This table lists 10 crystals of space group Pm-3m with their elastic constant C12, shear modulus and elastic constant C11. All values were calculated with PBE in the unnamed code.

| crystal | C12 (GPa) | shear modulus (GPa) | C11 (GPa) |
|---|---|---|---|
| Ni3HgC | 135 | 58.14 | 300 |
| Mn3GaC | 100 | 120.82 | 440 |
| Eu3CoO4 | 57 | 55.93 | 210 |
| BaEu3O4 | 46 | 52.30 | 167 |
| Sc3InC | 41 | 82.34 | 212 |
| GdB6 | 21 | 95.34 | 463 |
| La4Se3S | 19 | 34.82 | 178 |
| Na3TlTe3 | 10 | 5.51 | 44 |
| CaB6 | 9 | 84.37 | 429 |
| ZnSn3Te4 | 8 | 24.78 | 110 |

A higher shear modulus usually goes with a higher elastic constant C11 in this table, with some exceptions. Not every pair follows this. Mn3GaC has a higher shear modulus than GdB6, 120.82 GPa against 95.34 GPa, yet its elastic constant C11 is lower: 440 GPa against 463 GPa.

The highest shear modulus in the table belongs to Mn3GaC, at 120.82 GPa, and the lowest to Na3TlTe3, at 5.51 GPa. For the crystals that contain carbon, 3 in number, the mean shear modulus is 87.10 GPa. The rest come to 50.44 GPa.